# Results: band gap, mean nearest-neighbour distance and electron affinity of films that contain beryllium

Below are the band gap, mean nearest-neighbour distance and electron affinity of 9 films that contain beryllium. Every value was computed with PBE using VASP 6.6.1.

```
crystal          crystal structure                    film  band gap (eV)  mean nearest-neighbour distance (Å)  electron affinity (eV)
BeO(100)                  P4_2/mnm                  11.6 Å           5.75                               1.5919                   1.132
MgBeO2(11-20)                 P3m1                   7.6 Å           3.39                               1.6807                   1.930
CaBe2CS(11-20)                P3m1                   5.1 Å           1.26                               1.9434                   2.076
Be3Se2S(11-20)                   –  11 Å, S at the surface           3.13                               2.1317                   2.890
LiBeP(100)                  P4/nmm                   7.2 Å           1.57                               2.2583                   2.761
MgBe2Pb2S5(100)               C2/m                   6.4 Å           0.77                               2.3001                   4.588
LiBeAs(100)                 P4/nmm                   7.5 Å           1.29                               2.3525                   2.823
BeCd2Se2S(010)                Imm2                   6.1 Å           1.32                               2.3646                   3.838
Zn4BeSe5(100)                I-4m2                   7.9 Å           2.00                               2.3648                   3.698
```

There is a general tendency here: where the mean nearest-neighbour distance is larger, the electron affinity is usually larger as well. This does not hold for Zn4BeSe5(100) and MgBe2Pb2S5(100). The mean nearest-neighbour distance of Zn4BeSe5(100) is larger (2.3648 Å against 2.3001 Å), but its electron affinity of 3.698 eV is smaller than the 4.588 eV of MgBe2Pb2S5(100). Of all the entries, Zn4BeSe5(100) comes out with the largest mean nearest-neighbour distance (2.3648 Å) and BeO(100) with the smallest mean nearest-neighbour distance (1.5919 Å).